## Calculated density, mean nearest-neighbour distance and formation energy of crystals that contain magnesium

I ran SevenNet-0 calculations in SevenNet for 18 crystals that contain magnesium. The table gives the resulting density, mean nearest-neighbour distance and formation energy for each of them.

```json
[
  {"crystal": "MgTiO3", "structure": "Pnma", "density (g/cm³)": 3.94, "mean nearest-neighbour distance (Å)": 1.987, "formation energy (eV/atom)": -2.92},
  {"crystal": "Mg5ZnO6", "structure": "P-3m1", "density (g/cm³)": 4.02, "mean nearest-neighbour distance (Å)": 2.129, "formation energy (eV/atom)": -2.50},
  {"crystal": "MgZnGa4N4F4", "structure": "F-43m", "density (g/cm³)": 4.77, "mean nearest-neighbour distance (Å)": 1.976, "formation energy (eV/atom)": -1.06},
  {"crystal": "MgSn2O4", "structure": "Imma", "density (g/cm³)": 5.46, "mean nearest-neighbour distance (Å)": 2.125, "formation energy (eV/atom)": -1.77},
  {"crystal": "MgCd2S3", "structure": "P3m1", "density (g/cm³)": 3.80, "mean nearest-neighbour distance (Å)": 2.519, "formation energy (eV/atom)": -0.89},
  {"crystal": "MgTa2O6", "structure": "P4_2/mnm", "density (g/cm³)": 7.58, "mean nearest-neighbour distance (Å)": 2.007, "formation energy (eV/atom)": -2.90},
  {"crystal": "Mg2PBr", "structure": "P-6m2", "density (g/cm³)": 2.68, "mean nearest-neighbour distance (Å)": 2.658, "formation energy (eV/atom)": -0.79},
  {"crystal": "MgS", "structure": "P6_3mc", "density (g/cm³)": 2.02, "mean nearest-neighbour distance (Å)": 2.466, "formation energy (eV/atom)": -1.41},
  {"crystal": "Mg5Cu2O7", "structure": "C2/m", "density (g/cm³)": 4.46, "mean nearest-neighbour distance (Å)": 2.114, "formation energy (eV/atom)": -2.07},
  {"crystal": "Mg6Te3SeS2", "structure": "Cm", "density (g/cm³)": 3.22, "mean nearest-neighbour distance (Å)": 2.580, "formation energy (eV/atom)": -1.10},
  {"crystal": "MgZn2O3", "structure": "Pmm2", "density (g/cm³)": 4.54, "mean nearest-neighbour distance (Å)": 1.998, "formation energy (eV/atom)": -1.86},
  {"crystal": "MgZn3S4", "structure": "Pm-3m", "density (g/cm³)": 4.25, "mean nearest-neighbour distance (Å)": 2.572, "formation energy (eV/atom)": -0.73},
  {"crystal": "GdMgGa", "structure": "P-62m", "density (g/cm³)": 5.97, "mean nearest-neighbour distance (Å)": 2.936, "formation energy (eV/atom)": -0.50},
  {"crystal": "MgSnAs2", "structure": "I-42d", "density (g/cm³)": 4.24, "mean nearest-neighbour distance (Å)": 2.647, "formation energy (eV/atom)": -0.33},
  {"crystal": "La2MgTiO6", "structure": "P2_1/c", "density (g/cm³)": 5.92, "mean nearest-neighbour distance (Å)": 2.078, "formation energy (eV/atom)": -3.31},
  {"crystal": "Mg2Zn3SeS4", "structure": "R3m", "density (g/cm³)": 3.40, "mean nearest-neighbour distance (Å)": 2.401, "formation energy (eV/atom)": -1.00},
  {"crystal": "MgGa4CdO8", "structure": "F-43m", "density (g/cm³)": 5.66, "mean nearest-neighbour distance (Å)": 2.033, "formation energy (eV/atom)": -1.90},
  {"crystal": "Mg2SeS", "structure": "P3m1", "density (g/cm³)": 2.65, "mean nearest-neighbour distance (Å)": 2.511, "formation energy (eV/atom)": -1.32}
]
```

- The largest mean nearest-neighbour distance in the table belongs to GdMgGa (2.936 Å), the smallest to MgZnGa4N4F4 (1.976 Å).
- As a rule, where the formation energy is higher, the mean nearest-neighbour distance is larger too.
- There are exceptions, such as MgZnGa4N4F4 and Mg5ZnO6: MgZnGa4N4F4 has the higher formation energy (−1.06 eV/atom against −2.50 eV/atom), yet its mean nearest-neighbour distance is smaller (1.976 Å against 2.129 Å).